# Crystals that contain strontium: shear modulus and elastic constant C12

For 11 crystals that contain strontium, the shear modulus and elastic constant C12 were calculated with PBEsol in VASP and collected in the table below.

| crystal | structure | shear modulus (GPa) | C12 (GPa) |
|---|---|---|---|
| SrLaTiAlO6 | F-43m | 121 | 123 |
| Sr2VAlO6 | Fm-3m | 119 | 122 |
| SrZrN2 | R-3m | 117 | 83 |
| Sr2ZrHfO6 | P4/m | 100 | 94 |
| SrCaNb2O6 | Fm-3m | 77 | 95 |
| SrAlS2F | P4/mmm | 58 | 65 |
| Sr2NiCuAs2 | P-6m2 | 41 | 59 |
| Sr3BiN | Pm-3m | 40 | 20 |
| SrNi2O6 | P-31m | 38 | 102 |
| SrAlSnH | P3m1 | 34 | 33 |
| Sr2CaTe3 | P-3m1 | 23 | 19 |

Where the elastic constant C12 was higher, the shear modulus was mostly higher too. An example that did not follow was SrNi2O6 against SrZrN2. The elastic constant C12 was 102 GPa for SrNi2O6 and 83 GPa for SrZrN2, yet the shear modulus of SrNi2O6 (38 GPa) was lower than that of SrZrN2 (117 GPa). The mean shear modulus was 91 GPa for the 5 crystals that contain oxygen and 52 GPa for the rest.